## Densities of states near the Fermi level of crystals that contain nitrogen

For 15 crystals that contain nitrogen, the densities of states near the Fermi level were calculated with LDA in GPAW, and the results are collected in the table. All structures used here had previously been relaxed with r2SCAN. The mean atomic mass requires no calculation beyond the formula, so it is not a computed result.

| crystal | structure | mean atomic mass (u) | DOS within 0.2 eV of the Fermi level (states/eV per atom) |
|---|---|---|---|
| Ti3N2 | R-3c | 34.32 | 0.444 |
| Nb2AlCN2 | I4mm | 42.14 | 0.277 |
| TaW2N3 | R32 | 98.44 | 0.453 |
| TaNb2N3 | Immm | 68.13 | 0.467 |
| Zr2HfMoC2N2 | Cm | 63.62 | 0.503 |
| CuGeSN | P6_3mc | 45.56 | 0.140 |
| Ta3WN4 | Imm2 | 97.84 | 0.295 |
| V4CN3 | P3m1 | 32.23 | 0.773 |
| Nb2VCN2 | I4mm | 46.13 | 0.749 |
| Al4As3N | Amm2 | 43.34 | 0.118 |
| NbMoN2 | Pmma | 54.22 | 0.449 |
| HfWN2 | P3m1 | 97.59 | 0.259 |
| Zr2Ta2VN5 | P-6m2 | 66.53 | 0.414 |
| ZnSi2GeN4 | I-4 | 31.28 | 0.099 |
| Zr3N2 | R-3c | 60.34 | 0.460 |

Knowing the mean atomic mass of a crystal in this table says little about its density of states near the Fermi level. Taking the 3 crystals that contain vanadium as a group, their mean density of states near the Fermi level is 0.645 states/eV per atom. The remaining crystals average 0.330 states/eV per atom.

These calculations say nothing about whether each crystal can be made, and some of the crystals exist only on paper.